**Surface energy, mean nearest-neighbour distance and work function of films with (010) faces**

Each row holds one of 19 films with (010) faces, with its surface energy, mean nearest-neighbour distance and work function as calculated by PBEsol in VASP 6.6.1.

```
crystal          crystal structure    film  surface energy (J/m²)  mean nearest-neighbour distance (Å)  work function (eV)
TcO2(010)                   P2_1/c   7.1 Å                  1.823                                1.905                5.67
WMoO4(010)                    Cmmm  10.5 Å                  1.570                                1.943                5.16
NiAs2(010)                    Pnnm  11.5 Å                  1.176                                2.308                4.88
MnW(010)                      Cmmm  12.8 Å                  3.159                                2.547                4.86
TaNbW2Mo2(010)                Amm2   6.8 Å                  3.181                                2.712                4.82
Al5Cu4Au(010)                   Cm   8.2 Å                  1.357                                2.483                4.78
TiW(010)                      Cmmm   9.0 Å                  2.680                                2.658                4.76
TiMo(010)                     Cmmm  11.6 Å                  2.405                                2.641                4.70
AlGa3Sb4(010)                   Cm   6.5 Å                  0.599                                2.651                4.67
NbW4(010)                     Fmmm   4.5 Å                  3.275                                2.595                4.67
NiCu5(010)                    C2/m   7.5 Å                  1.964                                2.443                4.48
GaNi2Bi(010)                Pmc2_1  12.0 Å                  0.794                                2.427                4.30
Al4Co3(010)                     Cm   4.1 Å                  2.394                                2.347                4.25
TiNbO4(010)                   Cmmm   6.8 Å                  0.629                                1.909                4.19
TiCo2MoSi2(010)             Pmc2_1   6.9 Å                  3.086                                2.344                4.11
ZrHfN2(010)                   C2/m   7.9 Å                  2.850                                2.152                3.90
Hf2NiCu(010)                  Amm2   9.7 Å                  2.062                                2.562                3.75
ZrWSi(010)                    Ima2  12.5 Å                  2.931                                2.566                3.47
SrCaSi(010)                   Pnma   4.9 Å                  0.607                                2.929                2.19
```

In these data, the mean nearest-neighbour distance does not follow the surface energy in any clear way.